## Computed electronic permittivity, minimum direct gap and effective hole mass for crystals of space group R3m

The table lists the electronic permittivity, minimum direct gap and effective hole mass of 7 crystals of space group R3m, calculated with r2SCAN in the unnamed code.

```
crystal,electronic relative permittivity,minimum direct gap (eV),hole mass (mₑ)
LiCSN,2.470,5.34,1.40
Mg2SeS,4.010,3.46,0.71
AuCSN,4.753,1.95,0.60
YSc3InN5,8.906,1.71,0.42
Zn2SeS,5.871,2.06,0.36
ZnAlAsS,6.755,1.82,0.30
ZnAlSbTe,9.059,1.62,0.22
```

Of all entries, LiCSN gave the largest minimum direct gap (5.34 eV) and ZnAlSbTe the smallest (1.62 eV). The electronic permittivity mostly fell as the minimum direct gap rose across the table. Zn2SeS (minimum direct gap 2.06 eV, electronic permittivity 5.871) and AuCSN (minimum direct gap 1.95 eV, electronic permittivity 4.753) did not fit: the crystal with the larger minimum direct gap had the higher electronic permittivity.